## Elastic constant C12, effective electron mass and density of crystals that contain chlorine

For 9 crystals that contain chlorine, the table gives the elastic constant C12, effective electron mass and density that GFN1-xTB calculations in tblite 0.8.0 yield.

```
crystal             C12 (GPa)  electron mass (mₑ)  density (g/cm³)
Ag5Cl4F (I4/mmm)         51.5               1.016              5.3
CuAg3Cl4 (R-3m)          50.6               0.634              5.4
CuAg3Br2Cl2 (R-3m)       49.7               0.551              5.9
Ag3Br2Cl (P-3m1)         49.1               0.659              6.0
CuAgCl2 (R3m)            40.4               0.691              4.2
MgAg6Cl8 (Fm-3m)         38.7               0.692              4.8
Ag5AuCl6 (R3)            38.4               0.834              4.7
CdAg6Cl8 (Fm-3m)         37.5               0.762              5.1
NaAg3Cl4 (P-43m)         29.3               1.105              3.8
```

When we move to crystals whose density is higher, the elastic constant C12 mostly becomes higher too. Compare Ag3Br2Cl with Ag5Cl4F: the density is 6.0 g/cm³ for Ag3Br2Cl and 5.3 g/cm³ for Ag5Cl4F, while the elastic constant C12 is 49.1 GPa and 51.5 GPa. So the crystal with the higher density here has the lower elastic constant C12.

Another exception comes from CdAg6Cl8 and CuAgCl2. The density of CdAg6Cl8 is higher (5.1 g/cm³ versus 4.2 g/cm³), yet CdAg6Cl8 has a lower elastic constant C12 than CuAgCl2, with 37.5 GPa compared with 40.4 GPa. The lowest elastic constant C12 belongs to NaAg3Cl4 (29.3 GPa), the highest elastic constant C12 to Ag5Cl4F (51.5 GPa).